Calculated effective electron mass, minimum direct gap and mean nearest-neighbour distance for crystals that contain copper

The table below gives the effective electron mass, minimum direct gap and mean nearest-neighbour distance of 15 crystals that contain copper, calculated with r2SCAN in VASP. Of the quantities tabulated, only the mean atomic mass is obtained from the formula rather than calculated.

```
crystal     structure  electron mass (mₑ)  minimum direct gap (eV)  mean nearest-neighbour distance (Å)  mean atomic mass (u)
NbCuO3            R-3               2.501                      1.3                                 1.95                 40.89
ScCu3Se3          R-3               1.043                      1.1                                 2.45                 67.50
TiCu2HgS4       I-42m               0.658                      0.6                                 2.33                 62.97
AlGaCu2O4       P-3m1               0.562                      2.6                                 1.88                 35.97
RbCuO          I4/mmm               0.516                      1.5                                 2.17                 55.00
AlIn3Cu4O8       P2/m               0.513                      0.9                                 1.91                 47.10
AlCuNF           P3m1               0.498                      1.6                                 1.84                 30.88
CuAgBi2O4       P-6m2               0.431                      1.6                                 2.05                 81.67
NaCuH2S2         Pccm               0.421                      2.1                                 1.76                 25.45
LaCuTeS        P2_1/c               0.386                      0.7                                 2.53                 90.53
CuCN             P6mm               0.348                      1.8                                 1.38                 29.85
K5CuS3          P-62m               0.343                      0.9                                 2.77                 39.47
TlCu7O4          C2/m               0.233                      0.8                                 1.90                 59.43
Cu3SbS4         I-43m               0.179                      0.8                                 2.48                 55.08
MgCu2SiSe4     Pmn2_1               0.171                      1.3                                 2.36                 61.92
```

On balance, a larger minimum direct gap goes with a smaller mean nearest-neighbour distance in this set. One departure from the trend involves MgCu2SiSe4 and TlCu7O4. The minimum direct gap is 1.3 eV for MgCu2SiSe4 and 0.8 eV for TlCu7O4, whereas the mean nearest-neighbour distance is 2.36 Å and 1.90 Å respectively, so the mean nearest-neighbour distance of MgCu2SiSe4 is larger despite its larger minimum direct gap. In terms of minimum direct gap, AlGaCu2O4 (2.6 eV) and TiCu2HgS4 (0.6 eV) mark the two ends of the range.